**Mean nearest-neighbour distance and formation energy of crystals that contain molybdenum**

For 13 crystals that contain molybdenum, the table reports the mean nearest-neighbour distance and formation energy, computed at the MACE-MPA-0 level in MACE 0.3.16. The mean atomic mass is not a calculated result. It follows directly from the chemical formula.

| crystal | mean nearest-neighbour distance (Å) | mean atomic mass (u) | formation energy (eV/atom) |
|---|---|---|---|
| TaWMo (P3m1) | 2.764 | 154 | -0.1016 |
| AgMo (P4/nmm) | 2.704 | 102 | 0.4198 |
| RhMo7 (Amm2) | 2.639 | 97 | 0.2326 |
| LaMo6Se8 (R-3) | 2.584 | 90 | -0.7618 |
| Ta3Mo3N4 (P4mm) | 2.181 | 89 | -0.7655 |
| CuMo2 (P-3m1) | 2.696 | 85 | 0.3679 |
| VMoSe4 (Cmmm) | 2.482 | 77 | -0.3982 |
| Hf3Nb2MoN6 (P-3m1) | 2.230 | 75 | -1.2551 |
| VMoSiGe3 (Cm) | 2.622 | 65 | -0.2064 |
| AlMo (WC type) | 2.754 | 61 | -0.0680 |
| FeMo3N4 (P2/m) | 2.117 | 50 | -0.2972 |
| ZrCr2MoN4 (P3m1) | 2.126 | 43 | -0.5831 |
| Fe2MoB4 (Immm) | 1.943 | 36 | -0.3923 |

AgMo shows the highest formation energy in the set, 0.4198 eV/atom, while Hf3Nb2MoN6 shows the lowest, -1.2551 eV/atom. A higher formation energy goes, for most of the crystals, with a larger mean nearest-neighbour distance. The tendency does not hold for FeMo3N4 and LaMo6Se8. Although the formation energy of FeMo3N4 is higher (-0.2972 eV/atom compared with -0.7618 eV/atom), its mean nearest-neighbour distance, 2.117 Å, is smaller than that of LaMo6Se8, 2.584 Å. Fe2MoB4 and Hf3Nb2MoN6 also do not follow the tendency. The formation energy of Fe2MoB4 is -0.3923 eV/atom and that of Hf3Nb2MoN6 is -1.2551 eV/atom, so Fe2MoB4 has the higher formation energy. Its mean nearest-neighbour distance, however, is 1.943 Å, which is smaller than the 2.230 Å of Hf3Nb2MoN6.